Below are the mean nearest-neighbour distance, Fermi velocity and density of states near the Fermi level of 13 crystals of two elements. The values come from AM05+SOC calculations done in VASP, not from measurement.

```
crystal           mean nearest-neighbour distance (Å)  mean Fermi velocity (×10⁵ m/s)  DOS within 0.2 eV of the Fermi level (states/eV per atom)
TaN (rock salt)                                  2.19                            9.45                                                        0.4
TiS (NiAs type)                                  2.45                            2.78                                                        0.6
AlNi (CsCl type)                                 2.48                            7.31                                                        0.4
TaP (rock salt)                                  2.50                            7.09                                                        0.7
NbS (NiAs type)                                  2.51                            5.32                                                        0.7
HfS (NiAs type)                                  2.58                            4.73                                                        0.3
AlIr (CsCl type)                                 2.59                            4.19                                                        0.3
TaAs (rock salt)                                 2.60                            5.87                                                        0.8
Ta3Ru (Fm-3m)                                    2.76                            5.27                                                        0.5
Ta3Mo (Fm-3m)                                    2.80                            6.00                                                        1.1
Ta3Nb (Fm-3m)                                    2.84                            5.45                                                        1.4
NaAu (Fd-3m)                                     2.93                            7.32                                                        0.3
NaIn (Fd-3m)                                     3.18                            7.11                                                        0.2
```

At the top of the range in density of states near the Fermi level sits Ta3Nb with 1.4 states/eV per atom, and at the bottom NaIn with 0.2 states/eV per atom. In this table, the density of states near the Fermi level and the Fermi velocity show no clear relation. For the 6 entries that contain tantalum, the density of states near the Fermi level averages 0.8 states/eV per atom. The remaining entries average 0.4 states/eV per atom. For TaN 0.4 states/eV per atom, TaP 0.7 states/eV per atom, TaAs 0.8 states/eV per atom, where one element moves down a group, the density of states near the Fermi level rises at every step.